Below are the band gap, density, minimum optical phonon frequency and mean nearest-neighbour distance of 13 crystals that contain sulfur. All values come from PBE calculations run in VASP 6.6.1.

| crystal | band gap (eV) | density (g/cm³) | min. optical phonon at Γ (cm⁻¹) | mean nearest-neighbour distance (Å) |
|---|---|---|---|---|
| NiS (P4_2/mmc) | 0.0 | 4.7 | 146.45 | 2.203 |
| CuS (P4_2/mmc) | 0.0 | 4.3 | 121.25 | 2.305 |
| Mg2ZnCdS4 (P4mm) | 0.6 | 4.0 | -66.39 | 2.580 |
| K2BaS2 (P-3m1) | 2.7 | 2.8 | 73.31 | 3.120 |
| CdCuS2 (P-4m2) | 0.0 | 4.6 | 73.22 | 2.359 |
| Cd3SeS2 (P-3m1) | 0.0 | 6.1 | 38.44 | 2.779 |
| In4Se3S3 (R32) | 0.0 | 5.3 | 47.14 | 2.665 |
| TeS2 (P4_32_12) | 1.0 | 3.8 | 36.48 | 2.415 |
| CdHgSeS (R3m) | 0.0 | 6.2 | 28.22 | 2.619 |
| BeAl2P2S (P-6m2) | 0.5 | 2.3 | -67.44 | 2.250 |
| ZnHg2S3 (P3m1) | 0.0 | 6.3 | 23.21 | 2.472 |
| SiS2 (I-42d) | 3.3 | 2.2 | 111.81 | 2.152 |
| AlAgS2 (I-42d) | 1.9 | 3.8 | 37.06 | 2.351 |

Crystals with a larger band gap tend to have a lower density, though not without exception. One exception is AlAgS2 compared with BeAl2P2S. Its band gap of 1.9 eV exceeds the 0.5 eV of BeAl2P2S, while its density of 3.8 g/cm³ is higher than the 2.3 g/cm³ of BeAl2P2S. Of the crystals listed, 3 contain selenium. Their mean density is 5.9 g/cm³, while the others average 3.9 g/cm³. Across the table, ZnHg2S3 is at the top end of the density range with 6.3 g/cm³, and SiS2 is at the bottom end with 2.2 g/cm³. PBE usually gives band gaps that are smaller than measured values. Negative phonon frequencies in the table correspond to imaginary modes. They mark the structure as unstable in the form considered here.